We calculate the density, mean nearest-neighbour distance and formation energy of 12 crystals of four elements with PBE, using VASP 6.6.1, and collect the results below. The mean atomic mass column reflects the formula of each crystal, not a computed value.

| crystal | density (g/cm³) | mean atomic mass (u) | mean nearest-neighbour distance (Å) | formation energy (eV/atom) |
|---|---|---|---|---|
| AlInN2O8 (C2) | 3.52 | 24.8 | 1.4768 | -0.7371 |
| CaCdC2O6 (R-3) | 3.65 | 27.3 | 1.5123 | -1.8441 |
| KIn2MoF6 (Fm-3m) | 4.10 | 47.9 | 2.3489 | -2.1079 |
| RbKZn2F6 (Fm-3m) | 4.25 | 36.9 | 2.2537 | -2.5359 |
| Ta2NbAsO10 (Amm2) | 4.98 | 49.3 | 1.8285 | -2.3126 |
| CaZnCd2O4 (P-42m) | 5.13 | 49.3 | 2.1044 | -1.5546 |
| AlGa2Cu3O6 (C2/m) | 5.68 | 37.8 | 1.9046 | -1.5690 |
| CsTi2InO6 (P4/mmm) | 5.82 | 43.9 | 2.1085 | -2.1752 |
| CdSnBiP (R3m) | 6.02 | 117.8 | 2.6499 | -0.0119 |
| Zn3CdHg2Se6 (Cm) | 6.09 | 98.6 | 2.5396 | -0.4943 |
| Zn2Hg2TeS3 (P3m1) | 6.11 | 94.5 | 2.4974 | -0.3368 |
| Zr3HfC2N2 (Cmmm) | 8.39 | 63.0 | 2.3072 | -1.4006 |

In general, where the mean nearest-neighbour distance is larger, the mean atomic mass is higher too. RbKZn2F6 and Ta2NbAsO10 go the other way. RbKZn2F6 has the larger mean nearest-neighbour distance, 2.2537 Å against 1.8285 Å, and still its mean atomic mass is lower, 36.9 u against 49.3 u. At 2.6499 Å, the mean nearest-neighbour distance of CdSnBiP is the largest in the set. AlInN2O8 has the smallest, 1.4768 Å.

Some of these crystals exist only on paper, and calculations of this kind do not show whether all of them can be made.